### Films with (100) faces that contain carbon, calculated density of states near the Fermi level and surface energy

The density of states near the Fermi level and surface energy given here for 9 films with (100) faces that contain carbon come from r2SCAN calculations in the unnamed code.

| crystal | crystal structure | film | DOS within 0.2 eV of the Fermi level (states/eV per atom) | surface energy (J/m²) |
|---|---|---|---|---|
| Ta2Nb4C3(100) | C2/m | 8.1 Å | 0.81 | 3.74 |
| Sc3RuC4(100) | Immm | 8.2 Å | 0.53 | 2.27 |
| YNi2B2C(100) | I4/mmm | 5.3 Å | 0.49 | 2.39 |
| Ti2BC(100) | P2_1/m | 4.4 Å | 0.49 | 1.80 |
| ZrCoBC(100) | P4/nmm | 6.7 Å | 0.47 | 3.03 |
| Ta2VC3(100) | Immm | 9.2 Å | 0.40 | 3.34 |
| Si2Ge3C(100) | Imm2 | 5.5 Å | 0.34 | 1.30 |
| Si2GeSnC2(100) | Imm2 | 4.7 Å | 0.32 | 1.75 |
| Ti3MoSi2C6(100) | C2 | 14.5 Å | 0.29 | 1.53 |

Where the density of states near the Fermi level is higher, the surface energy is mostly higher as well. Sc3RuC4(100) is an exception: its density of states near the Fermi level is higher than that of Ta2VC3(100) (0.53 states/eV per atom against 0.40 states/eV per atom), yet its surface energy is lower (2.27 J/m² against 3.34 J/m²).